The following table summarises effective hole mass, effective electron mass and band gap for 7 crystals that contain sulfur. The values were computed in ABINIT 10.8.3 at the PBEsol level. The geometries were taken from an earlier relaxation with PBE.

\begin{tabular}{lrrr}
\hline
crystal & hole mass (mₑ) & electron mass (mₑ) & band gap (eV) \\
\hline
ZnCd2Se2S (I-4m2) & 0.2 & 0.07 & 0.6 \\
Zn2SeS (P-4m2) & 0.3 & 0.12 & 1.4 \\
Zn4CdS5 (I-4m2) & 0.3 & 0.15 & 1.5 \\
Mg2ZnSe2S (I-4m2) & 0.4 & 0.17 & 1.9 \\
ZrSO (P4/nmm) & 0.5 & 0.42 & 0.7 \\
ZnPb2Se2S (I-4m2) & 0.6 & 0.53 & 0.7 \\
Li4ZrS3O (Cmc2\_1) & 1.2 & 1.72 & 2.6 \\
\hline
\end{tabular}

The largest effective hole mass in the table is found for Li4ZrS3O (1.2 mₑ), the smallest for ZnCd2Se2S (0.2 mₑ). A general tendency is seen: as the effective electron mass becomes larger, the effective hole mass mostly becomes larger too. Averaged over the 4 crystals that contain selenium, the effective hole mass is 0.4 mₑ. For the remaining crystals the average is 0.7 mₑ.

These results do not show that every crystal listed can be made. Some of them exist only on paper.